## Table of Debye temperature and shear modulus for crystals that contain gallium

The table below lists the calculated Debye temperature and shear modulus of 15 crystals that contain gallium, obtained with PBEsol in VASP. Mean atomic masses need no calculation of this kind, since they follow from the formula.

```json
[
  {"crystal": "MgGa3 (Cu3Au type)", "mean atomic mass (u)": 58, "elastic Debye temperature (K)": 210.03, "shear modulus (GPa)": 14},
  {"crystal": "GaInCdS4 (P222)", "mean atomic mass (u)": 61, "elastic Debye temperature (K)": 249.03, "shear modulus (GPa)": 20},
  {"crystal": "GaTe (rock salt)", "mean atomic mass (u)": 99, "elastic Debye temperature (K)": 212.67, "shear modulus (GPa)": 23},
  {"crystal": "Ga2InSb3 (Imm2)", "mean atomic mass (u)": 103, "elastic Debye temperature (K)": 229.44, "shear modulus (GPa)": 26},
  {"crystal": "Ga4B2Sb3As3 (P3m1)", "mean atomic mass (u)": 74, "elastic Debye temperature (K)": 285.43, "shear modulus (GPa)": 32},
  {"crystal": "GaAs (R-3m)", "mean atomic mass (u)": 72, "elastic Debye temperature (K)": 323.63, "shear modulus (GPa)": 41},
  {"crystal": "Ga2InP3 (Imm2)", "mean atomic mass (u)": 58, "elastic Debye temperature (K)": 376.69, "shear modulus (GPa)": 45},
  {"crystal": "GaBAs2 (R3m)", "mean atomic mass (u)": 58, "elastic Debye temperature (K)": 437.39, "shear modulus (GPa)": 64},
  {"crystal": "YScGaN3 (P3m1)", "mean atomic mass (u)": 41, "elastic Debye temperature (K)": 545.49, "shear modulus (GPa)": 80},
  {"crystal": "Mn3Ga (Fm-3m)", "mean atomic mass (u)": 59, "elastic Debye temperature (K)": 468.62, "shear modulus (GPa)": 86},
  {"crystal": "GaB2P3 (Imm2)", "mean atomic mass (u)": 31, "elastic Debye temperature (K)": 728.83, "shear modulus (GPa)": 104},
  {"crystal": "Ga3AlN4 (Cm)", "mean atomic mass (u)": 37, "elastic Debye temperature (K)": 666.82, "shear modulus (GPa)": 110},
  {"crystal": "GaAl3N4 (P-4m2)", "mean atomic mass (u)": 26, "elastic Debye temperature (K)": 805.34, "shear modulus (GPa)": 115},
  {"crystal": "Ga2InB2N5 (I-4m2)", "mean atomic mass (u)": 35, "elastic Debye temperature (K)": 722.34, "shear modulus (GPa)": 129},
  {"crystal": "GaB2PN2 (I-4m2)", "mean atomic mass (u)": 25, "elastic Debye temperature (K)": 951.54, "shear modulus (GPa)": 165}
]
```

- The Debye temperature ranges from 210.03 K for MgGa3 up to 951.54 K for GaB2PN2.
- As a rule, though not without exceptions, a higher Debye temperature goes together with a higher shear modulus in this table.
- Against the tendency, GaInCdS4 combines a higher Debye temperature than GaTe (249.03 K against 212.67 K) with a shear modulus that is lower (20 GPa against 23 GPa).